Computed formation energy and volume per atom of crystals that contain silicon

Each row is one of 11 crystals that contain silicon. The columns hold formation energy and volume per atom. The values come from LDA calculations run in CP2K.

```
crystal             formation energy (eV/atom)  volume per atom (Å³)
In4Si3O12 (I-43d)                       -2.237                11.914
Si5GeN8 (Cc)                            -1.321                10.545
Si4Ge2SnC3 (P3m1)                        0.097                14.167
SiGeN2O (Cm)                            -1.433                12.372
Cd2Si2Te3S3 (C2/m)                      -0.241                22.723
Si5SnN8 (Pm)                            -1.162                11.065
CoNi4Si10 (I4/m)                        -0.438                12.481
Si3Ge2 (Imm2)                            0.014                20.384
Si9Sn (I-4)                              0.038                20.640
Si5Ge3 (P-4m2)                           0.016                20.322
NaYNi4Si2 (P-6m2)                       -0.449                15.462
```

A higher formation energy tends to go with a larger volume per atom. Si4Ge2SnC3 and Cd2Si2Te3S3 are one exception to this. The formation energy of Si4Ge2SnC3 is higher (0.097 eV/atom against -0.241 eV/atom). Its volume per atom is smaller (14.167 Å³ against 22.723 Å³). The mean formation energy is -1.305 eV/atom for the 3 crystals that contain nitrogen. For the remaining crystals it is -0.400 eV/atom.